Table of band gap and electron affinity for films that contain gallium

Each row of the table is one of 16 films that contain gallium. The columns hold band gap and electron affinity. These were obtained from calculations with LDA in SIESTA. Before these calculations, the structures had been relaxed with PBEsol.

```
crystal,crystal structure,film,band gap (eV),electron affinity (eV)
ScZnGaO4(11-20),R3m,6.5 Å,2.784,3.6
GaInSbN(11-20),P3m1,3.9 Å,1.384,3.6
Al2GaIn2As5(11-20),R3m,4.1 Å,1.722,3.8
AlGaIn2Sb4(11-20),P3m1,4.5 Å,1.406,3.8
Al2GaAs2P(11-20),P3m1,4.0 Å,1.884,3.8
LiGaS2(100),Pmn2_1,13.3 Å,2.192,3.9
GaSb(110),zinc blende,4.3 Å,0.973,3.9
GaAlN2(110),P4/mmm,10.3 Å,0.519,4.1
Ga2AsCl(100),Pmn2_1,8.0 Å,1.228,4.2
Ga2AsP(11-20),R3m,7.8 Å,1.045,4.2
AlGa2As3(010),Imm2,18.1 Å,0.857,4.3
Ga4InAs5(100),I-4,13.7 Å,0.740,4.3
MgGaInO4(11-20),R3m,8.4 Å,1.755,4.5
GaCuS2(11-20),P3m1,5.6 Å,0.972,4.6
AlGa2In2P5(11-20),R3m,6.0 Å,0.483,5.0
GaAlAs2(11-20),R3m,6.0 Å,0.247,5.1
```

The band gap and the electron affinity mostly move in opposite directions. Where the band gap is larger, the electron affinity is usually smaller. Compare MgGaInO4(11-20) with GaSb(110). The band gap is 1.755 eV for MgGaInO4(11-20) and 0.973 eV for GaSb(110), so it is larger for MgGaInO4(11-20). The electron affinity is 4.5 eV for MgGaInO4(11-20) and 3.9 eV for GaSb(110), which is larger for MgGaInO4(11-20). For ScZnGaO4(11-20), the band gap is 2.784 eV. No other crystal in the table reaches this value. At the other end, GaAlAs2(11-20) has the smallest band gap, 0.247 eV.